Density and mean nearest-neighbour distance of crystals of space group I4/m

The table below lists the density and mean nearest-neighbour distance of 10 crystals of space group I4/m, as calculated with CHGNet 0.3.0 in the chgnet package. No calculation is needed for the mean atomic mass, since it follows from the formula alone. It should be kept in mind that these results do not show whether the crystals can all be made, as some are purely theoretical.

```
crystal    density (g/cm³)  mean atomic mass (u)  mean nearest-neighbour distance (Å)
Li4NbO4                3.1                    21                                 1.95
Ca2ScVO6               3.8                    27                                 2.03
BaTiO3                 4.9                    47                                 2.00
Sr2ZrTiO6              5.1                    41                                 2.13
Sr2TiMoO6              5.4                    42                                 2.11
Sr2TiSnO6              5.6                    44                                 2.12
Sr2HfTiO6              6.3                    50                                 2.12
Sr2ZrHfO6              6.4                    54                                 2.20
Zr5Te4                 6.9                   107                                 2.95
HfRuPb2O6              9.8                    79                                 2.15
```

Looking at the mean nearest-neighbour distance column, Zr5Te4 stands at the top with 2.95 Å, whereas Li4NbO4, at 1.95 Å, has the smallest mean nearest-neighbour distance of the table. In general, a higher density goes along with a larger mean nearest-neighbour distance in these crystals, with some exceptions. One exception is Sr2TiSnO6 compared with Sr2ZrTiO6. Although the density of Sr2TiSnO6 is higher, at 5.6 g/cm³ against 5.1 g/cm³, its mean nearest-neighbour distance of 2.12 Å is smaller than the 2.13 Å of Sr2ZrTiO6.